Calculated distance to the site's neighbours, substitution energy and change in volume per atom of point defects in crystals that contain aluminium

The table holds calculated distance to the site's neighbours, substitution energy and change in volume per atom for 9 point defects in crystals that contain aluminium. The method was PET-MAD-S 1.6, and the program was UPET.

```
crystal   crystal structure                      defect  mean distance to neighbours (Å)  substitution energy (eV)  change in volume (%)
ZnAl2                  Immm  Ga-doped, cell of 27 atoms                            2.829                     0.092                  0.22
NaAlGe               P4/nmm  Cu-doped, cell of 24 atoms                            2.412                     1.090                  0.01
AlAu4                  R-3m  In-doped, cell of 35 atoms                            2.925                     0.851                  1.62
Al3Cu2               I4/mmm  Ge-doped, cell of 25 atoms                            2.778                     0.605                  0.43
AlGaAu                 R-3m  Cu-doped, cell of 24 atoms                            2.525                     0.664                 -1.79
SrAlGeH                P3m1  Hg-doped, cell of 72 atoms                            2.072                     0.797                  0.47
ZnAl2O4              spinel  Sn-doped, cell of 28 atoms                            2.065                     6.094                  4.22
Al2Cu                  Immm  Sn-doped, cell of 27 atoms                            2.827                     1.118                  2.64
Al2In3P5                R3m  Ge-doped, cell of 30 atoms                            2.506                     1.935                  1.12
```

Sn-doped ZnAl2O4 has the largest change in volume per atom in the table, 4.22 %. The smallest change in volume per atom belongs to Cu-doped AlGaAu, with -1.79 %. As a rule, the substitution energy is higher in the crystals whose change in volume per atom is larger. The rule is not strict. Compare Ga-doped ZnAl2 and Cu-doped AlGaAu. The change in volume per atom is larger for Ga-doped ZnAl2, 0.22 % against -1.79 %. Still, the substitution energy of Ga-doped ZnAl2 is lower, 0.092 eV against 0.664 eV.